For 6 crystals of space group Pm that contain nitrogen we have calculated the effective electron mass and minimum direct gap with LDA, using VASP 6.6.1, and the results are collected in the following table. The starting point for these calculations was a set of structures already relaxed with PBEsol. Unlike the other columns, the mean atomic mass is not calculated but simply read off from the formula.

| crystal | mean atomic mass (u) | electron mass (mₑ) | minimum direct gap (eV) |
|---|---|---|---|
| Ge3Sn3N8 | 49.0 | 0.2 | 0.78 |
| Si2Ge3SnN8 | 36.1 | 0.3 | 2.28 |
| TiSi2Ge3N8 | 31.0 | 1.4 | 2.25 |
| HfSi2Ge3N8 | 40.3 | 0.4 | 2.44 |
| ZrSi2Ge3N8 | 34.1 | 0.4 | 2.33 |
| Si3Ge3N8 | 29.6 | 0.4 | 3.32 |

In most cases, a crystal with a larger effective electron mass has a lower mean atomic mass, though this should be read as a tendency rather than a strict rule. TiSi2Ge3N8 is one case that doesn't fit. Its effective electron mass of 1.4 mₑ is larger than the 0.4 mₑ of Si3Ge3N8. Its mean atomic mass of 31.0 u is higher than the 29.6 u of Si3Ge3N8. In the table, TiSi2Ge3N8 has the largest effective electron mass and Ge3Sn3N8 the smallest, with values of 1.4 mₑ and 0.2 mₑ respectively.